Gap between filled and empty levels and maximum atomic spin moment of point defects in crystals that contain oxygen, calculated

This memo covers 11 point defects in crystals that contain oxygen. For each, gap between filled and empty levels and maximum atomic spin moment were calculated with PBEsol, using SIESTA. Structures were not relaxed in these runs. They had been relaxed earlier with r2SCAN.

| crystal | crystal structure | defect | gap between filled and empty levels (eV) | max. spin moment of an atom (μB) |
|---|---|---|---|---|
| SiO2 | P4_12_12 | 6.25% Fe | 0.587 | 3.14 |
| La4Zr3HfO14 | R-3m | H-doped, cell of 44 atoms | 0.470 | 0.20 |
| YAlO3 | R-3c | 8.33% N | 0.000 | 0.69 |
| Sr2ZrTiO6 | I4/m | Zr-on-Sr antisite, cell of 40 atoms | 0.000 | 0.54 |
| CaTaAlO5 | C2/c | Hg-doped, cell of 32 atoms | 0.278 | 0.24 |
| BaWO4 | I4_1/a | Cl-doped, cell of 24 atoms | 0.756 | 0.69 |
| HfO2 | Pbca | P-doped, cell of 48 atoms | 0.443 | 0.50 |
| CaSO4 | Cmcm | Y-doped, cell of 48 atoms | 0.000 | 0.60 |
| AlAgO2 | R-3m | Mg-doped, cell of 28 atoms | 0.000 | 0.08 |
| NaLaZr2O6 | Imm2 | Na-on-La antisite, cell of 40 atoms | 0.000 | 0.33 |
| NbAlO4 | C2/m | 16.7% Sn | 0.197 | 0.71 |

There is no clear trend between the gap between filled and empty levels and the maximum atomic spin moment here.